Each row is one of 9 crystals of space group R32 that contain oxygen. The columns give the elastic constant C44, density and elastic constant C11. These are calculated values, obtained with MACE-MPA-0 in MACE 0.3.16. Not all of these crystals may be possible to make. Calculations of this kind do not show this. Some exist only on paper.

| crystal | C44 (GPa) | density (g/cm³) | C11 (GPa) |
|---|---|---|---|
| LaCo2BO6 | 0.3 | 5.5 | 163 |
| LuAl2BO6 | 2.1 | 5.9 | 211 |
| CrSbO3 | 16.4 | 5.8 | 191 |
| YTlO3 | 33.7 | 7.5 | 211 |
| Ta2CuHgO6 | 44.5 | 9.7 | 205 |
| YGaO3 | 53.5 | 5.5 | 258 |
| Sc2TiAlO6 | 54.7 | 3.7 | 265 |
| YInO3 | 56.3 | 5.9 | 240 |
| VAlO3 | 80.4 | 4.3 | 341 |

The highest elastic constant C44 belongs to VAlO3 (80.4 GPa). The lowest elastic constant C44 belongs to LaCo2BO6 (0.3 GPa). Sorting by elastic constant C44 roughly sorts by elastic constant C11 too. Crystals with a higher elastic constant C44 mostly have a higher elastic constant C11. Compare Ta2CuHgO6 and LuAl2BO6. Ta2CuHgO6 has the higher elastic constant C44, 44.5 GPa against 2.1 GPa. But its elastic constant C11 is lower, 205 GPa against 211 GPa. Series with one element going down a group: YGaO3 53.5 GPa, YInO3 56.3 GPa, YTlO3 33.7 GPa. The elastic constant C44 neither rises nor falls all the way.